Listed here are 13 films with (11-20) faces together with their work function and maximum atomic spin moment, each value having been calculated at the PBE level in GPAW 26.7.0. The atomic positions and cell shapes had been optimized beforehand with PBEsol.

```json
[
  {"crystal": "MnHgTe2(11-20)", "crystal structure": "R3m", "film": "6.8 Å", "work function (eV)": 4.42, "max. spin moment of an atom (μB)": 4.197},
  {"crystal": "FePd(11-20)", "crystal structure": "R-3m", "film": "6.7 Å", "work function (eV)": 4.41, "max. spin moment of an atom (μB)": 2.990},
  {"crystal": "FeCo(11-20)", "crystal structure": "R-3m", "film": "5.0 Å", "work function (eV)": 3.38, "max. spin moment of an atom (μB)": 2.831},
  {"crystal": "Fe2AsI(11-20)", "crystal structure": "P-6m2", "film": "7.5 Å", "work function (eV)": 4.18, "max. spin moment of an atom (μB)": 2.440},
  {"crystal": "CoPd(11-20)", "crystal structure": "–", "film": "8 Å, Pd at the surface", "work function (eV)": 4.63, "max. spin moment of an atom (μB)": 2.005},
  {"crystal": "CoRh(11-20)", "crystal structure": "R-3m", "film": "3.9 Å", "work function (eV)": 4.28, "max. spin moment of an atom (μB)": 2.003},
  {"crystal": "CoCuPt(11-20)", "crystal structure": "P3m1", "film": "4.0 Å", "work function (eV)": 4.80, "max. spin moment of an atom (μB)": 1.980},
  {"crystal": "Co3Ag2Pd(11-20)", "crystal structure": "–", "film": "8 Å, Pd at the surface", "work function (eV)": 4.53, "max. spin moment of an atom (μB)": 1.926},
  {"crystal": "CoCu(11-20)", "crystal structure": "WC type", "film": "8.6 Å", "work function (eV)": 3.90, "max. spin moment of an atom (μB)": 1.772},
  {"crystal": "Fe2TeSe(11-20)", "crystal structure": "P-6m2", "film": "3.9 Å", "work function (eV)": 4.15, "max. spin moment of an atom (μB)": 1.475},
  {"crystal": "Al2CoCu3(11-20)", "crystal structure": "R-3m", "film": "3.9 Å", "work function (eV)": 3.98, "max. spin moment of an atom (μB)": 1.226},
  {"crystal": "VTl2CS(11-20)", "crystal structure": "P-6m2", "film": "6.9 Å", "work function (eV)": 3.41, "max. spin moment of an atom (μB)": 1.032},
  {"crystal": "NiCu(11-20)", "crystal structure": "WC type", "film": "7.4 Å", "work function (eV)": 4.47, "max. spin moment of an atom (μB)": 0.521}
]
```

The maximum atomic spin moment and the work function show no evident connection across these crystals. Averaged over the 4 crystals that contain copper, the maximum atomic spin moment is 1.375 μB. For the remaining crystals the average is 2.322 μB.